The table lists 6 ruthenium-doped crystals. For each one it gives the distance to the site's neighbours, maximum gap near the Fermi level and maximum atomic spin moment. All values were calculated with PBEsol in VASP.

| crystal | crystal structure | defect | mean distance to neighbours (Å) | max. gap near the Fermi level (eV) | max. spin moment of an atom (μB) |
|---|---|---|---|---|---|
| LiNbF6 | R-3 | Ru-doped, cell of 32 atoms | 1.8706 | 2.147 | 2.062 |
| YVO4 | I4_1/amd | Ru-doped, cell of 36 atoms | 1.8073 | 1.679 | 0.603 |
| LaTaO4 | Cmc2_1 | Ru-doped, cell of 24 atoms | 1.9499 | 1.172 | 1.846 |
| TaNbO5 | Pmc2_1 | Ru-doped, cell of 28 atoms | 1.8751 | 0.894 | 0.572 |
| NaRhO2 | R-3m | Ru-doped, +0.75% biaxial strain in the (0001) plane, cell of 28 atoms | 2.0643 | 0.660 | 0.632 |
| AlFeBi2O6 | R3 | Ru-doped, cell of 40 atoms | 2.0181 | 0.352 | 3.894 |

The distance to the site's neighbours and the maximum gap near the Fermi level tend to move in opposite directions. Where the distance to the site's neighbours is larger, the maximum gap near the Fermi level is usually smaller. Ru-doped LiNbF6 and Ru-doped YVO4 go against the trend. The distance to the site's neighbours is 1.8706 Å for Ru-doped LiNbF6 and 1.8073 Å for Ru-doped YVO4. But the maximum gap near the Fermi level is 2.147 eV for Ru-doped LiNbF6 and 1.679 eV for Ru-doped YVO4, so it is larger for Ru-doped LiNbF6.